This table covers 9 crystals of space group P2/m that contain iridium. Their lattice parameter a, Poisson's ratio, Debye temperature and lattice parameter b come from PET-OMat-S calculations run in UPET 0.3.1.

```
crystal      a (Å)  Poisson's ratio  elastic Debye temperature (K)   b (Å)
Co4NiCu2Ir    4.37            0.307                          406.4  2.5755
Ir3WO8        4.60            0.339                          432.0  3.2138
Cu2AgIr       4.63            0.356                          284.6  2.6754
Ta3IrO8       4.83            0.351                          406.1  3.0317
Al5Co2NiIr2   6.49            0.295                          445.2  2.9316
NiPdIrRuSi8   6.78            0.400                          310.8  3.8691
CoNiIrRuSi8   6.87            0.390                          344.3  3.8808
NiIrRu2Si8    6.90            0.375                          361.5  3.9797
CoIr2RuSi8    6.94            0.372                          349.2  3.9578
```

- Of all entries, CoIr2RuSi8 reaches the largest lattice parameter a (6.94 Å) and Co4NiCu2Ir the smallest (4.37 Å).
- Crystals with a larger lattice parameter a mostly have a larger lattice parameter b as well.
- Al5Co2NiIr2 and Ir3WO8 run against this tendency: Al5Co2NiIr2 has the larger lattice parameter a (6.49 Å against 4.60 Å), yet its lattice parameter b is smaller, 2.9316 Å against 3.2138 Å.
- Split by whether they contain silicon, the crystals differ in mean lattice parameter a: 6.87 Å for those 4, 4.98 Å for the others.